Basal-plane product of resistivity and mean free path and mean nearest-neighbour distance of crystals that contain ruthenium

We run PBEsol calculations in Quantum ESPRESSO on 8 crystals that contain ruthenium and collect their basal-plane product of resistivity and mean free path and mean nearest-neighbour distance in the table below.

| crystal | structure | basal-plane product of resistivity and mean free path (×10⁻¹⁶ Ω m²) | mean nearest-neighbour distance (Å) |
|---|---|---|---|
| RuO2 | rutile | 12.2 | 1.935 |
| AlCuIrRu | P4mm | 7.5 | 2.526 |
| Al2RhRu | P4/mmm | 10.7 | 2.565 |
| CuAgIrRu | P3m1 | 5.9 | 2.627 |
| NbAlRu2 | P4/mmm | 15.9 | 2.643 |
| IrRu | R-3m | 3.8 | 2.661 |
| IrRu | WC type | 5.1 | 2.664 |
| PdRu | P4/mmm | 4.5 | 2.674 |

- If we scan the mean nearest-neighbour distance column, PdRu comes out on top and RuO2 ends up at the bottom.
- When the basal-plane product of resistivity and mean free path goes up, the mean nearest-neighbour distance mostly goes down.
- One exception shows up with NbAlRu2 and AlCuIrRu: NbAlRu2 has the larger basal-plane product of resistivity and mean free path (15.9 ×10⁻¹⁶ Ω m² against 7.5 ×10⁻¹⁶ Ω m²), and still its mean nearest-neighbour distance is larger, 2.643 Å against 2.526 Å.